## Calculated maximum atomic spin moments of crystals of four elements

For 13 crystals of four elements, the maximum atomic spin moments were computed with PBE+D2, using Quantum ESPRESSO 7.5. The results are given in the table. All structures used here were first relaxed with PBE. The mean atomic mass in the table is not a result of the calculations. It follows directly from the formula.

| crystal | structure | mean atomic mass (u) | max. spin moment of an atom (μB) |
|---|---|---|---|
| CrFeBP | Pmn2_1 | 37.4 | 1.15 |
| LiVC2O6 | R32 | 17.8 | 1.57 |
| NbCrCN | R3m | 42.7 | 1.78 |
| CoNiPdRu | Pmmm | 81.3 | 1.94 |
| CrFeBSb | Pmn2_1 | 60.1 | 1.95 |
| MnAlInNi | P4mm | 63.9 | 2.78 |
| AlGaFe2F10 | C2/m | 28.5 | 3.32 |
| LiMnC2O6 | R32 | 18.2 | 3.54 |
| Li2Fe3TeO8 | P6_3mc | 31.2 | 3.56 |
| MnCoSO | Cm | 40.5 | 3.61 |
| FeCuC2O6 | R-3 | 23.9 | 3.69 |
| LiFeC2O6 | R32 | 18.3 | 3.84 |
| MnZnSeS | P3m1 | 57.8 | 4.20 |

The maximum atomic spin moment and the mean atomic mass do not appear to be related in any clear way for these crystals.